For 9 crystals of space group P2/m we calculated the maximum zone-centre phonon frequency without LO shift, Young's modulus, density and mean nearest-neighbour distance with PET-MAD-S 1.6, using UPET. The results are collected in the table below.

```
crystal,"max. phonon at Γ, no LO shift (cm⁻¹)",Young's modulus (GPa),density (g/cm³),mean nearest-neighbour distance (Å)
Cs5RbCl6,165,31,3.844,3.527
Cs5RbBr6,98,24,4.292,3.693
Cs5RbI6,76,20,4.377,3.934
LuYF6,466,105,5.528,2.217
Ge2Sn4Te3Se3,157,67,6.082,3.019
HfTiRu2O8,770,242,6.968,1.983
Pb4TeSeS2,175,61,7.737,3.039
ScNbMo2,290,167,7.890,2.784
HfTi2NbN4,565,332,8.480,2.154
```

HfTiRu2O8 shows the highest maximum zone-centre phonon frequency without LO shift (770 cm⁻¹) and Cs5RbI6 the lowest (76 cm⁻¹). Crystals with a higher maximum zone-centre phonon frequency without LO shift generally have a smaller mean nearest-neighbour distance. The comparison of Cs5RbCl6 with Ge2Sn4Te3Se3 runs counter to this trend. Although Cs5RbCl6 has the higher maximum zone-centre phonon frequency without LO shift of the two (165 cm⁻¹ against 157 cm⁻¹), its mean nearest-neighbour distance is larger (3.527 Å against 3.019 Å). Of the crystals in the table, 3 contain rubidium. Their mean maximum zone-centre phonon frequency without LO shift is 113 cm⁻¹, whereas the remaining crystals average 404 cm⁻¹. In the series Cs5RbCl6 165 cm⁻¹, Cs5RbBr6 98 cm⁻¹, Cs5RbI6 76 cm⁻¹, in which a single element is replaced by the next one down its group, the maximum zone-centre phonon frequency without LO shift decreases at each step.